We calculated the maximum lasting d-shell moment and maximum instantaneous d-shell moment for 11 crystals of space group Pmmm using PBEsol+DMFT in w2dynamics, and the results are gathered in the table. Structures were relaxed with PBEsol first, and the properties were then calculated on those fixed structures with a different method. DMFT describes the paramagnet at 600 K. Keep in mind that the mean atomic mass is simply worked out from the formula and is not an output of the calculations.

| crystal | mean atomic mass (u) | max. lasting moment of a d shell (μB) | max. instantaneous moment of a d shell (μB) |
|---|---|---|---|
| Mn2PdPt | 103 | 3.930 | 4.0 |
| MnAlNiIr | 83 | 3.597 | 3.7 |
| Mn3Ni7PdPt | 73 | 3.581 | 3.7 |
| FeCoPdPt | 104 | 2.750 | 2.9 |
| Fe3Ni7PdPt | 73 | 2.642 | 2.8 |
| AlFeNiIr | 83 | 2.432 | 2.7 |
| CoCuPdPt | 106 | 1.803 | 2.0 |
| Co3Ni7PdPt | 74 | 1.488 | 1.8 |
| Co3Ni2IrRu2 | 86 | 0.867 | 1.6 |
| AlCoNiIr | 84 | 0.710 | 1.6 |
| Al3Co4Ge | 49 | 0.287 | 1.3 |

At 3.930 μB, Mn2PdPt tops the table in maximum lasting d-shell moment, while Al3Co4Ge sits at the bottom with 0.287 μB. By and large, the maximum instantaneous d-shell moment and the maximum lasting d-shell moment rise together here: where the maximum instantaneous d-shell moment is larger, the maximum lasting d-shell moment is usually larger too. The 3 crystals that contain manganese have a mean maximum lasting d-shell moment of 3.703 μB. The others average 1.622 μB.